Below are Grüneisen parameter, volume per atom and Young's modulus for 8 crystals of space group P-4m2 that contain tellurium. All numbers come from our own PBEsol calculations in Quantum ESPRESSO.

```
crystal,Grüneisen parameter at 300 K,volume per atom (Å³),Young's modulus (GPa)
Be2TeS,0.849,17.88,125
Be2TeSe,0.884,19.40,114
Mg2TeSe,0.429,29.56,36
MgZnTe2,0.575,30.54,43
Cd2TeSe,0.483,31.21,39
MgCdTe2,0.413,33.84,34
MgHgTe2,0.319,34.02,34
HgCdTe2,0.530,34.56,37
```

We see a general tendency for a larger Grüneisen parameter to go with a higher Young's modulus. Be2TeSe and Be2TeS do not fit the tendency. With the larger Grüneisen parameter (0.884 against 0.849), Be2TeSe still has the lower Young's modulus (114 GPa against 125 GPa). We split the table: 4 crystals contain magnesium and average 37 GPa for the Young's modulus, the remaining ones 79 GPa.